# Table of band gap and effective electron mass for crystals that contain yttrium

The table below lists 10 crystals that contain yttrium with their band gap and effective electron mass, all calculated with LDA in CP2K. Before these calculations, all structures were relaxed with PBEsol.

| crystal | structure | band gap (eV) | electron mass (mₑ) |
|---|---|---|---|
| Y3Sc2B3N8 | Pm | 0.77 | 0.443 |
| YScAl3N5 | Cm | 1.30 | 0.417 |
| YCuSe2 | P2_1/c | 0.80 | 0.206 |
| RbYO2 | R-3m | 3.39 | 0.550 |
| YScAl2N4 | Pmm2 | 0.67 | 0.334 |
| Y2ScInF12 | I-42m | 5.21 | 0.938 |
| Y4SO5 | P2_12_12 | 2.87 | 0.729 |
| YSc2Ga3N6 | P3m1 | 0.66 | 0.381 |
| Y2GaN3 | P3m1 | 0.97 | 0.281 |
| YAlO3 | Imma | 4.29 | 0.769 |

Of all the crystals listed, Y2ScInF12 has the largest band gap at 5.21 eV, while YSc2Ga3N6 has the smallest at 0.66 eV. On the whole, the band gap goes up with the effective electron mass: where the effective electron mass is larger, the band gap is mostly larger too.

For YSc2Ga3N6 against YCuSe2 it works the other way: the larger effective electron mass belongs to YSc2Ga3N6 (0.381 mₑ against 0.206 mₑ), but the band gap of YSc2Ga3N6 is smaller (0.66 eV against 0.80 eV). The same happens with Y3Sc2B3N8 and Y2GaN3. The effective electron mass of Y3Sc2B3N8, at 0.443 mₑ, is larger than the 0.281 mₑ of Y2GaN3, but the band gap of Y3Sc2B3N8 is smaller, at 0.77 eV against 0.97 eV. The 5 crystals that contain nitrogen have a mean band gap of 0.87 eV, compared with 3.31 eV for the others.